**Tabulated outward shift of the neighbours, maximum gap near the Fermi level and maximum shift of a host atom for sulfur vacancies in crystals that contain sulfur**

The outward shift of the neighbours, maximum gap near the Fermi level and maximum shift of a host atom of 15 sulfur vacancies in crystals that contain sulfur were calculated with PBE+D3(BJ) by means of GPAW. The values are reported in the table below.

```
crystal,crystal structure,defect,mean outward shift of neighbours (Å),max. gap near the Fermi level (eV),max. shift of a host atom (Å)
NbS2Cl2,C2/m,"S vacancy (site 1 of 2), cell of 29 atoms",-1.1,1.208,1.086
HfS2,CdI2 type,"S vacancy, +3% biaxial strain in the (0001) plane, cell of 26 atoms",0.3,1.200,0.340
PtSnS4,P2/m,"S vacancy (next to 1 Pt and 2 Sn), cell of 23 atoms",0.1,0.845,0.736
ZrS2,CdI2 type,"S vacancy, −4.5% biaxial strain in the (0001) plane, cell of 26 atoms",0.3,0.610,0.261
Sn3SeS5,P3m1,"S vacancy (site 1 of 5), cell of 35 atoms",0.0,0.567,0.700
Ga2SeS,P3m1,"S vacancy (site 1 of 4), cell of 47 atoms",-0.3,0.524,0.292
In2SeS,P-3m1,"S vacancy, cell of 31 atoms",-0.3,0.516,0.252
GaS,P6_3/mmc,"S vacancy, +1% biaxial strain in the (0001) plane, cell of 31 atoms",-0.2,0.498,0.184
Ga3InSe2S2,P3m1,"S vacancy (next to 3 In), cell of 31 atoms",-0.2,0.464,0.239
In4Se3S,P3m1,"S vacancy, cell of 31 atoms",-0.2,0.446,0.239
GaIn3Se3S,P3m1,"S vacancy, cell of 31 atoms",0.4,0.429,0.764
HfTiSn2S8,P3m1,"S vacancy (site 4 of 8), cell of 35 atoms",0.0,0.343,0.700
WMo3Se2S6,P3m1,"S vacancy (site 4 of 6), cell of 35 atoms",0.0,0.268,0.082
W3MoSeS7,P3m1,"S vacancy (site 7 of 7), cell of 47 atoms",0.0,0.222,0.039
MoS2,P6_3/mmc,"S vacancy, cell of 23 atoms",0.0,0.211,0.038
```

A tendency is seen for the maximum shift of a host atom to increase with the maximum gap near the Fermi level: crystals with a larger maximum gap near the Fermi level mostly show a larger maximum shift of a host atom. An exception is provided by the S vacancy in ZrS2 and the S vacancy in GaIn3Se3S. The maximum gap near the Fermi level is larger for the S vacancy in ZrS2, at 0.610 eV compared with 0.429 eV, yet the maximum shift of a host atom of the S vacancy in ZrS2 is smaller, at 0.261 Å compared with 0.764 Å.

The maximum gap near the Fermi level ranges from 0.211 eV for the S vacancy in MoS2 to 1.208 eV for the S vacancy in NbS2Cl2. Of the crystals listed, 3 contain molybdenum. Their mean maximum gap near the Fermi level is 0.234 eV, against 0.637 eV for the others.